### Calculated band gaps for crystals that contain oxygen

For 8 crystals that contain oxygen we have calculated the band gaps with r2SCAN, and the runs were done in VASP. The results are tabulated below. The geometries used here come from an earlier relaxation with PBE. The mean atomic mass given in the table is simply taken from the formula of each crystal.

```
crystal             band gap (eV)  mean atomic mass (u)
IrRuW2O10 (Cm)              0.000                 58.64
AlAuO2 (R-3m)               0.000                 63.99
La2AlBiO6 (P4/mmm)          0.000                 60.98
LaAuO2 (P6_3/mmc)           2.932                 91.97
Sr2MgWO6 (I4/m)             3.337                 47.94
Ca2ZrTiO6 (Pmm2)            3.401                 31.52
Si3GeO8 (Pmmm)              4.424                 23.74
HfSiO4 (I4_1/amd)           5.812                 45.10
```

There is a general tendency in the table for a higher mean atomic mass to go with a smaller band gap, although it does not hold for every pair. LaAuO2 goes against this: its mean atomic mass is higher than that of IrRuW2O10 (91.97 u against 58.64 u), yet its band gap is larger (2.932 eV against 0.000 eV).